## C-axis Drude plasma energy, c-axis product of resistivity and mean free path and maximum zone-centre phonon frequency without LO shift across a set of crystals of two elements

The values in this table were calculated, not taken from elsewhere: c-axis Drude plasma energy, c-axis product of resistivity and mean free path and maximum zone-centre phonon frequency without LO shift for 7 crystals of two elements, from PBEsol runs in VASP.

```
crystal  structure  c-axis Drude plasma energy (eV)  c-axis product of resistivity and mean free path (×10⁻¹⁶ Ω m²)  max. phonon at Γ, no LO shift (cm⁻¹)
ZrB2        P6/mmm                             4.29                                                          24.609                                789.19
Al3In       I4/mmm                            12.53                                                           5.085                                254.27
CuRu3       P4/mmm                             5.33                                                           8.908                                246.15
PtRu        P4/mmm                             9.34                                                           3.417                                211.80
InPd3       I4/mmm                             6.29                                                           9.078                                206.83
TaPt        P4/nmm                             4.05                                                          19.327                                181.06
ZnAu     CsCl type                             9.48                                                           8.160                                142.54
```

ZrB2 had the highest maximum zone-centre phonon frequency without LO shift in the table (789.19 cm⁻¹), and ZnAu had the lowest maximum zone-centre phonon frequency without LO shift (142.54 cm⁻¹). In this table the maximum zone-centre phonon frequency without LO shift and the c-axis product of resistivity and mean free path showed no clear relation.